## Tabulated elastic constant C11, elastic constant C12 and Young's modulus of crystals of two elements

This memo reports the elastic constant C11, elastic constant C12 and Young's modulus of 15 crystals of two elements. All values were calculated with optPBE-vdW using VASP.

```
crystal          C11 (GPa)  C12 (GPa)  Young's modulus (GPa)
Mn2Al (I4/mmm)       346.7     113.34                  310.3
MgO (rock salt)      285.4      89.66                  294.6
Ge3C (P-4m2)         163.8      40.74                  150.7
SrO (rock salt)      172.6      44.98                  141.1
BaO (rock salt)      124.3      44.59                   94.0
MnGa2 (P4/mmm)       205.5      −2.68                  149.2
CaO (rock salt)      213.9      54.98                  185.4
CdO (rock salt)      187.7      95.76                  123.3
PbO (rock salt)      157.3      53.17                  100.5
MnIn2 (P4/mmm)       123.5       7.56                   89.3
VN (rock salt)       614.8     158.19                  410.1
BeO (rock salt)      287.2     214.25                  340.0
TiN (rock salt)      566.1     126.98                  447.5
MnAl2 (P4/mmm)       222.0       3.03                  171.6
CO2 (P4_2/mnm)        10.2       9.40                    9.3
```

The elastic constant C12 ranges from −2.68 GPa for MnGa2 to 214.25 GPa for BeO. As a rule, though not without exceptions, the crystals with the higher elastic constant C12 are also those with the higher Young's modulus. One exception is PbO, compared with MnAl2. Although the elastic constant C12 of PbO is higher (53.17 GPa against 3.03 GPa), its Young's modulus (100.5 GPa) is lower than that of MnAl2 (171.6 GPa). The results for BaO and MnGa2 do not follow the tendency either. BaO shows the higher elastic constant C12 of the two (44.59 GPa compared with −2.68 GPa), whereas its Young's modulus, at 94.0 GPa, is lower than the value of 149.2 GPa obtained for MnGa2.